### Distance to the site's neighbours and change in volume per atom of point defects in crystals that contain oxygen: calculated values

For 9 point defects in crystals that contain oxygen, the distance to the site's neighbours and change in volume per atom were computed at the PBEsol level with the unnamed plane-wave code. The values are given in the table.

| crystal | crystal structure | defect | mean distance to neighbours (Å) | change in volume (%) |
|---|---|---|---|---|
| Sr2SnO4 | Cmce | Ge-doped, cell of 28 atoms | 1.928 | -3.214 |
| IrO2 | rutile | 3.12% C | 1.916 | 0.411 |
| Mg2CdO3 | P-3m1 | N-doped, cell of 24 atoms | 2.231 | 0.681 |
| TiW2MoO8 | Cm | 4.17% N | 1.936 | 0.805 |
| SnSiO4 | I-4 | 5% F | 1.626 | 2.002 |
| CaZnO2 | P3m1 | 4.17% Cl | 2.417 | 2.520 |
| BaRu2O6 | P-31m | 16.7% Cl | 2.471 | 7.226 |
| Ta2O5 | Pmmn | 10% Cl | 2.466 | 7.907 |
| Al4SnO8 | C2/m | 25% Pb | 2.353 | 13.598 |

The change in volume per atom ranged from -3.214 % for Ge-doped Sr2SnO4 to 13.598 % for Al4SnO8 with 25% Pb. The distance to the site's neighbours tended to rise with the change in volume per atom. Against this tendency, the change in volume per atom of SnSiO4 with 5% F (2.002 %) exceeded that of Ge-doped Sr2SnO4 (-3.214 %), while the distance to the site's neighbours of SnSiO4 with 5% F, at 1.626 Å, was smaller than that of Ge-doped Sr2SnO4, at 1.928 Å.